For each of 14 crystals of four elements, the elastic constant C13, maximum zone-centre phonon frequency without LO shift, Poisson's ratio and effective hole mass were calculated with PBEsol using the unnamed code and are given in the table below.

```
crystal      structure  C13 (GPa)  max. phonon at Γ, no LO shift (cm⁻¹)  Poisson's ratio  hole mass (mₑ)
MgCd3Se2S2        P3m1      39.48                                 346.2           0.3658             0.3
Mg2AlAgS4        I-42m      56.58                                 429.5           0.3631             1.8
Mg2ZnCd2Te5        R3m      27.28                                 276.3           0.3445             0.2
ZnCd4Te4Se       I-4m2      38.35                                 181.6           0.3430             0.1
Sc2GaInO6        P-6m2     122.96                                 703.4           0.3377             1.2
MgZn2Hg2Te5      I-4m2      36.78                                 277.4           0.3330             0.1
SrMnWO6           P312      62.83                                 784.6           0.3084             1.7
Ti2SnPbO6       P4/mmm     126.73                                 709.9           0.2853             0.4
Al3GaInN5          R3m      87.63                                 826.0           0.2790             0.7
Sc3GaInN5          R3m     102.78                                 641.8           0.2732             0.6
RbSr2AsBr2       P-6m2      11.86                                 179.6           0.2709             0.6
BeAl2SiAs4       I-42m      54.29                                 505.4           0.2450             0.2
YAlCO           P6_3mc     105.51                                 771.5           0.2370             0.6
Li2NbVO6          P4/m      66.72                                 845.6           0.2259             1.8
```

- The elastic constant C13 is highest for Ti2SnPbO6, at 126.73 GPa, and lowest for RbSr2AsBr2, at 11.86 GPa.
- Crystals with a higher elastic constant C13 mostly have a higher maximum zone-centre phonon frequency without LO shift as well.
- The tendency does not hold for Sc2GaInO6 and Li2NbVO6. Although Sc2GaInO6 has the higher elastic constant C13, 122.96 GPa against 66.72 GPa, its maximum zone-centre phonon frequency without LO shift of 703.4 cm⁻¹ is lower than the 845.6 cm⁻¹ of Li2NbVO6.
- The 3 crystals that contain indium have a mean elastic constant C13 of 104.46 GPa. The others average 56.95 GPa.